The table below lists the longitudinal speed of sound, heat capacity at 300 K and Young's modulus of 9 crystals of three elements, as calculated with PET-OMAD-S in UPET 0.3.1.

<table>
<tr><th>crystal</th><th>structure</th><th>longitudinal speed of sound (km/s)</th><th>isobaric heat capacity at 300 K (J/(K·mol of atoms))</th><th>Young's modulus (GPa)</th></tr>
<tr><td>Ba2SbCl</td><td>R-3m</td><td>2.94</td><td>25.56</td><td>32.5</td></tr>
<tr><td>Li3AgBr4</td><td>Pm-3m</td><td>3.54</td><td>25.28</td><td>38.8</td></tr>
<tr><td>BaCaS2</td><td>P4/mmm</td><td>5.03</td><td>24.86</td><td>75.5</td></tr>
<tr><td>ScAlIn2</td><td>P4/mmm</td><td>4.34</td><td>24.43</td><td>90.6</td></tr>
<tr><td>Mg3CdTe4</td><td>Cm</td><td>3.48</td><td>23.73</td><td>31.6</td></tr>
<tr><td>NaLiSe</td><td>P4/nmm</td><td>4.39</td><td>23.61</td><td>50.8</td></tr>
<tr><td>Lu3InC</td><td>Pm-3m</td><td>4.14</td><td>23.19</td><td>157.6</td></tr>
<tr><td>TiGaN2</td><td>P4/mmm</td><td>8.60</td><td>19.52</td><td>393.5</td></tr>
<tr><td>CdGeO3</td><td>R-3</td><td>5.86</td><td>19.48</td><td>143.1</td></tr>
</table>

A higher Young's modulus is usually accompanied by a lower heat capacity at 300 K in this table. An exception is Li3AgBr4 compared with Mg3CdTe4. Its Young's modulus is higher: 38.8 GPa versus 31.6 GPa. Its heat capacity at 300 K is higher: 25.28 J/(K·mol of atoms) versus 23.73 J/(K·mol of atoms).